For 9 crystals that contain hafnium I computed the elastic constant C33 and Young's modulus with MACE-MPA-0 in MACE 0.3.16, and the results are collected in the table below.

```
crystal      structure  C33 (GPa)  Young's modulus (GPa)
Zr2Hf2SnS10       R-3m         31                     75
HfGeO4         P-42_1m        408                    254
Hf2NiIr         P4/mmm        189                     82
HfTaB2          P4/mmm        543                    345
Zr3Hf2O10       I4/mmm        536                    240
Hf2TaNbC4       P4/mmm        647                    521
Hf4BiAsP2        P-6m2        213                    183
ZrHfCrN3          P3m1        354                    290
HfNb5N6          P-6m2        565                    461
```

There is a general tendency for the elastic constant C33 to be higher where the Young's modulus is higher, with some exceptions. One pair that goes against the trend is ZrHfCrN3 and Zr3Hf2O10. The Young's modulus is 290 GPa for ZrHfCrN3 and 240 GPa for Zr3Hf2O10, while the elastic constant C33 is 354 GPa and 536 GPa, so the elastic constant C33 of ZrHfCrN3 is lower despite its higher Young's modulus. Of all the entries, Hf2TaNbC4 shows the highest Young's modulus (521 GPa) and Zr2Hf2SnS10 the lowest (75 GPa).